### Results for crystals of the CsCl type: volume per atom, net spin moment per atom and degree of spin polarisation near the Fermi level

The table below gives the volume per atom, net spin moment per atom and degree of spin polarisation near the Fermi level of 7 crystals of the CsCl type, all calculated with HSE06 in the unnamed code.

| crystal | volume per atom (Å³) | net moment per atom (μB) | degree of spin polarisation (%) |
|---|---|---|---|
| VRh | 14.10 | 1.03 | 83 |
| FeCo | 11.81 | 2.50 | 77 |
| VCo | 12.28 | 1.01 | 65 |
| CoNi | 11.49 | 1.39 | 65 |
| CoSi | 10.49 | 0.48 | 49 |
| ZrCo | 17.04 | 0.50 | 43 |
| CoMo | 13.50 | 1.25 | 8 |

As far as this table goes, knowing the degree of spin polarisation near the Fermi level of a crystal tells you little about its volume per atom. ZrCo has the largest volume per atom in the table, at 17.04 Å³, and CoSi the smallest, at 10.49 Å³.